Table of degree of spin polarisation near the Fermi level, density of states near the Fermi level and net spin moment per atom for crystals of space group Fm-3m

The degree of spin polarisation near the Fermi level, density of states near the Fermi level and net spin moment per atom in the following table are calculated values. They were obtained with LDA in FLEUR for 7 crystals of space group Fm-3m. The structures used here come from an earlier relaxation with r2SCAN, not with the method of the present calculations. The mean atomic mass follows from the formula of each crystal, so it is not a calculated result.

| crystal | degree of spin polarisation (%) | DOS within 0.2 eV of the Fermi level (states/eV per atom) | net moment per atom (μB) | mean atomic mass (u) |
|---|---|---|---|---|
| Ba2CoMoO6 | 98.7 | 0.450 | 0.300 | 52.55 |
| La2TiFeO6 | 57.5 | 0.355 | 0.385 | 47.75 |
| Ba2FePbO6 | 62.9 | 0.266 | 0.350 | 63.37 |
| Ba2TaRuO6 | 45.0 | 0.445 | 0.091 | 65.27 |
| ZrRuPb2O6 | 33.5 | 0.427 | 0.182 | 70.27 |
| Ba2FeMoO6 | 99.7 | 0.196 | 0.400 | 52.24 |
| Ba2MnMoO6 | 19.9 | 0.285 | 0.447 | 52.15 |

If you compare the mean atomic mass and the net spin moment per atom column, you will see that a higher mean atomic mass mostly goes with a smaller net spin moment per atom. Ba2FePbO6 and Ba2CoMoO6 go against this tendency. The mean atomic mass is 63.37 u for Ba2FePbO6 and 52.55 u for Ba2CoMoO6, so it is higher for Ba2FePbO6, but the net spin moment per atom of Ba2FePbO6 is larger: 0.350 μB compared with 0.300 μB.